Calculated density of states near the Fermi level, degree of spin polarisation near the Fermi level and net spin moment per atom for crystals that contain selenium

This table covers 10 crystals that contain selenium and gives density of states near the Fermi level, degree of spin polarisation near the Fermi level and net spin moment per atom for each. The values come from optB86b-vdW calculations run in VASP. PBE+D3(BJ) was used for the relaxation that preceded these calculations.

```
crystal,structure,DOS within 0.2 eV of the Fermi level (states/eV per atom),degree of spin polarisation (%),net moment per atom (μB)
NbReSe2S2,P3m1,0.76,5.6,0.03
VWSe3S,P3m1,0.27,19.9,0.14
V2Se3S,P3m1,0.47,26.2,0.27
VWSe4,P-6m2,0.29,28.4,0.14
VAlSe4,P2/m,0.45,30.8,0.04
VWTe2Se2,P3m1,0.30,33.1,0.14
VSbSe4,P2/m,0.57,42.2,0.08
HfVSe4,C2/m,0.51,69.2,0.19
VSnSeS3,P3m1,0.46,71.9,0.18
VSn2Se2S4,P3m1,0.31,80.1,0.11
```

The net spin moment per atom does not follow the density of states near the Fermi level in any clear way. Averaged over the 3 crystals that contain tungsten, the density of states near the Fermi level is 0.29 states/eV per atom. Over all other crystals it is 0.50 states/eV per atom.